Crystals that contain oxygen: maximum atomic spin moments

Take 8 crystals that contain oxygen. Their maximum atomic spin moments were worked out with LAK in VASP 6.6.1, and that is what the table shows. The geometries used here come from an earlier relaxation with PBEsol. Unlike the other columns, the mean atomic mass follows from the formula alone.

```
crystal     structure  max. spin moment of an atom (μB)  mean atomic mass (u)
ZnCoTeO          P3m1                              2.40                    67
Li4TaCo3O8       R-3m                              2.83                    32
Mn3SO6             R3                              4.51                    29
TiNi2O4        spinel                              1.65                    33
Sr2ZrRuO6        I4/m                              1.51                    46
TaRuO4         P2_1/c                              0.83                    58
TaVO4          I4_1md                              1.81                    49
Ti2AlGaO6          R3                              0.93                    29
```

Mn3SO6 comes out with the largest maximum atomic spin moment in the table, 4.51 μB, while TaRuO4 has the smallest, 0.83 μB. As far as this table goes, the maximum atomic spin moment and the mean atomic mass have no clear connection.